This table covers 18 crystals of space group Imm2. It gives their minimum optical phonon frequency and maximum zone-centre phonon frequency without LO shift, calculated with PET-MAD-S 1.6+D3(BJ). The program was UPET.

```
crystal     min. optical phonon at Γ (cm⁻¹)  max. phonon at Γ, no LO shift (cm⁻¹)
TaNbP2                                151.8                                373.07
LuScInN3                              120.5                                560.24
TaNbSb2                               104.2                                246.74
Al3SbAs2                               77.0                                355.36
Al4GaAs5                               69.5                                376.98
Al3Sb2As                               66.7                                343.51
In3AsP2                                59.2                                325.66
Zn5TeSeS3                              51.2                                318.68
MgZn4Se4S                              50.8                                370.68
Ga2InSb3                               48.6                                218.37
In7P6N                                 42.7                                507.31
BaSrBi                                 41.0                                115.23
Mo2TeSe3                               25.0                                348.39
CdHg4TeSe4                             20.0                                175.92
Cd2HgTe2S                              10.7                                235.74
ScAlInN3                             -119.3                                639.67
YScGaN3                              -149.9                                599.20
InB3N4                               -319.2                               1661.44
```

The maximum zone-centre phonon frequency without LO shift does not predict the minimum optical phonon frequency here. No clear tendency is visible. The mean maximum zone-centre phonon frequency without LO shift is 793.57 cm⁻¹ for the 5 crystals that contain nitrogen, and 292.64 cm⁻¹ for the rest. The maximum zone-centre phonon frequency without LO shift ranges from 115.23 cm⁻¹ for BaSrBi to 1661.44 cm⁻¹ for InB3N4.

A frequency listed with a minus sign is imaginary. The structure with such a mode is not stable in this form. A calculated result says nothing about synthesis. Some of these crystals are known only on paper.